## Computed formation energy and mean nearest-neighbour distance for a set of crystals that contain bromine

We begin with a table of 8 crystals that contain bromine and their formation energy and mean nearest-neighbour distance. The values come from calculations with LAK, carried out in VASP 6.6.1.

```
crystal               formation energy (eV/atom)  mean nearest-neighbour distance (Å)
CaBr2 (fluorite)                          -2.368                                 3.10
CsSrBr2Cl (Pm)                            -2.499                                 3.09
RbSe3Br (R3m)                             -0.497                                 2.74
CsPbBr3 (Pnma)                            -1.712                                 3.14
Cs4CaPb3Br12 (Im-3m)                      -1.841                                 3.17
BaPbPBr (Pmm2)                            -1.036                                 2.95
CsSnBr3 (Pnma)                            -1.529                                 3.05
Li4I3Br (Pm-3m)                           -1.538                                 2.99
```

The mean nearest-neighbour distance ranges from 2.74 Å for RbSe3Br to 3.17 Å for Cs4CaPb3Br12. The formation energy and the mean nearest-neighbour distance tend to move in opposite directions: where the formation energy is higher, the mean nearest-neighbour distance is mostly smaller. The tendency is not without exceptions. Compare CsPbBr3 with CsSrBr2Cl: the formation energy of CsPbBr3, -1.712 eV/atom, is higher than the -2.499 eV/atom of CsSrBr2Cl, and yet the mean nearest-neighbour distance of CsPbBr3, 3.14 Å, is larger than that of CsSrBr2Cl, 3.09 Å.